# Crystals that contain cadmium: calculated effective electron mass and band gap

Listed below are 6 crystals that contain cadmium together with their effective electron mass and band gap, as calculated with optB88-vdW using SIESTA. Before these calculations, all structures were relaxed with PBEsol. The mean atomic mass in the table is not a calculated result but follows directly from the chemical formula.

| crystal | structure | mean atomic mass (u) | electron mass (mₑ) | band gap (eV) |
|---|---|---|---|---|
| Cd5Te4Se | R3m | 115.1 | 0.050 | 0.39 |
| AlIn3Cd2O8 | R-3m | 51.7 | 0.190 | 1.24 |
| Zn3Cd3SeS5 | Cm | 64.4 | 0.139 | 1.47 |
| MgAlIn3CdO8 | R3m | 45.4 | 0.229 | 1.70 |
| MgGa3InCdO8 | R3m | 42.0 | 0.227 | 1.97 |
| Mg5Cd2O7 | R-3m | 32.7 | 0.321 | 2.27 |

The largest effective electron mass in the table belongs to Mg5Cd2O7 (0.321 mₑ), the smallest to Cd5Te4Se (0.050 mₑ). The mean atomic mass and the effective electron mass tend to move in opposite directions: where the mean atomic mass is higher, the effective electron mass is mostly smaller. The trend does not hold for MgAlIn3CdO8 and MgGa3InCdO8. Although the mean atomic mass of MgAlIn3CdO8 is higher, at 45.4 u compared with 42.0 u, its effective electron mass is larger: 0.229 mₑ against 0.227 mₑ. The 3 crystals that contain magnesium have a mean effective electron mass of 0.259 mₑ, while the others average 0.126 mₑ.